The table lists band gaps for 10 crystals that contain oxygen, calculated with PBE in SIESTA. A prior relaxation with PBEsol supplies the structures used here. The atomic mass column needs no calculation. Each value derives from the formula.

```
crystal,structure,band gap (eV),mean atomic mass (u)
NaHf2BiO6,I-42m,2.320,68.49
TaNbVWO8,Imm2,0.000,53.05
W2SiGeO8,Cmmm,0.000,49.70
TiGa3O6,R3,0.000,35.30
SrHgO2,Pnma,0.598,80.05
Mg2CdCu3O6,R32,0.000,37.30
Ba2TaBiO6,R-3,2.546,76.06
CO2,C2,7.527,14.67
MgRh2O4,spinel,1.141,42.02
BaSrTiSnO6,Pmmm,2.584,48.75
```

No clear trend links band gap to mean atomic mass in this table. The crystals Ba2TaBiO6 and BaSrTiSnO6 have nearly the same band gap, 2.546 eV and 2.584 eV, but clearly different mean atomic masses, 76.06 u and 48.75 u.

Band gaps from PBE usually come out smaller than measured ones. Whether every crystal listed can be made remains open, since calculations of this kind do not show it. Some exist only on paper.